### Bulk modulus, elastic constant C44 and elastic constant C11 for a set of crystals of space group R-3m

Below are 13 crystals of space group R-3m. Their bulk modulus, elastic constant C44 and elastic constant C11 were calculated using PBEsol as implemented in the unnamed code.

```
crystal     bulk modulus (GPa)  C44 (GPa)  C11 (GPa)
PdIrO2                   210.0         37      262.6
MgSn2P2                   58.7         39      107.5
Pt3Ru2                   305.4         79      548.3
Pb6As3P                   44.3         11       56.1
IrMo                     331.8        161      583.8
CoNi2IrSi8               174.4         59      268.4
AgSnBi                    43.8         21       58.5
BaReF6                    54.8         19       82.5
Y3AlN4                   181.8        112      314.7
CuPdO2                   180.2         36      201.3
Ba2CuO2F                  49.9         13       81.6
ScAgO2                   137.5         13      211.9
La2Ag17                   99.9         21      143.3
```

The elastic constant C11 ranges from 56.1 GPa for Pb6As3P to 583.8 GPa for IrMo. On the whole, the elastic constant C11 is higher where the bulk modulus is higher. The tendency does not hold for PdIrO2 against CoNi2IrSi8: the bulk modulus is higher for PdIrO2 (210.0 GPa against 174.4 GPa), whereas its elastic constant C11 is lower (262.6 GPa against 268.4 GPa). Of the crystals listed, 3 contain iridium. Their mean elastic constant C11 is 371.6 GPa, compared with 180.6 GPa for the rest.